### Table: maximum gap near the Fermi level and defect formation energy of point defects in crystals that contain lithium

Below are 8 point defects in crystals that contain lithium. For each one, the table gives maximum gap near the Fermi level and defect formation energy. The values come from r2SCAN calculations in VASP 6.6.1.

```
crystal	crystal structure	defect	max. gap near the Fermi level (eV)	defect formation energy (eV)
LiHO	–	O vacancy, sheet, cell of 23 atoms	4.0	4.3
Li2TaNbO6	R3	Li vacancy (site 1 of 2), cell of 39 atoms	3.7	5.6
Li3TaO4	I-43m	O vacancy (next to 5 Li and 1 Ta), cell of 31 atoms	3.4	7.2
LiBiO3	R-3	Li interstitial, cell of 41 atoms	1.6	-2.6
Na2LiRh3O6	C2/m	Rh-on-Na antisite, cell of 36 atoms	1.0	4.8
LiCr3O8	Pnnm	O interstitial, cell of 49 atoms	1.2	1.6
LiF	rock salt	F vacancy, cell of 31 atoms	6.3	1.2
Na3LiAl4O8	C2	Al vacancy (site 1 of 3), cell of 31 atoms	3.6	13.0
```

There is no clear link between defect formation energy and maximum gap near the Fermi level in these data. The maximum gap near the Fermi level ranges from 1.0 eV for the Rh-on-Na antisite in Na2LiRh3O6 to 6.3 eV for the F vacancy in LiF.

The defect energies assume neutral defects. The reference for exchanged atoms is the pure elements.